Films with (0001) faces: computed work function and density of states near the Fermi level

For 9 films with (0001) faces, the work function and density of states near the Fermi level were obtained from PBE calculations carried out in VASP 6.6.1, and the results are compiled below. The crystal structures were not relaxed in these calculations but taken from a prior relaxation with PBEsol.

```
crystal	crystal structure	film	work function (eV)	DOS within 0.2 eV of the Fermi level (states/eV per atom)
Ti2O3(0001)	R-3c	6.9 Å	3.163	1.22
RbBa2Sn9(0001)	–	8 Å, Ba at the surface	3.250	0.95
Li3Ga2(0001)	R-3m	4.6 Å	2.739	0.55
Ti(0001)	hcp	13.7 Å	4.435	1.49
Ti3S4(0001)	P6_3/m	8.4 Å	4.462	0.77
YAl3(0001)	P6_3/mmc	9.1 Å	3.823	0.68
Ni3S2(0001)	R32	9.3 Å	5.247	0.87
TaSi2(0001)	P6_422	10.9 Å	4.168	0.71
Zn(0001)	hcp	16.2 Å	4.162	0.20
```

The work function and the density of states near the Fermi level of the listed crystals do not appear to be correlated in any clear way. Among the crystals listed, Ni3S2(0001) exhibits the largest work function, at 5.247 eV, while Li3Ga2(0001) exhibits the smallest, at 2.739 eV.